Crystals that contain carbon: band gaps

This report covers 6 crystals that contain carbon. Their band gaps were obtained from PBE+D4 calculations carried out with VASP. We did not relax the structures with the same method. They had been relaxed with PBEsol before these calculations. Unlike the other columns, the mean atomic mass needs no calculation. It follows from the formula.

\begin{tabular}{lrrr}
\hline
crystal & structure & band gap (eV) & mean atomic mass (u) \\
\hline
CO2 & P4\_12\_12 & 6.60 & 15 \\
CaMgC2O6 & R-3 & 5.11 & 18 \\
CaMgSiCO6 & R3 & 4.19 & 20 \\
SiC & wurtzite & 2.28 & 20 \\
SiC & P3m1 & 2.00 & 20 \\
Si3C & R3m & 0.00 & 24 \\
\hline
\end{tabular}

The band gap and the mean atomic mass broadly run against each other here. Where the band gap is larger, the mean atomic mass is mostly lower. The mean band gap is 5.30 eV among the 3 crystals that contain oxygen and 1.43 eV among the rest. In the band gap column the two ends are CO2 and Si3C: CO2 has the largest band gap with 6.60 eV, and Si3C the smallest band gap with 0.00 eV.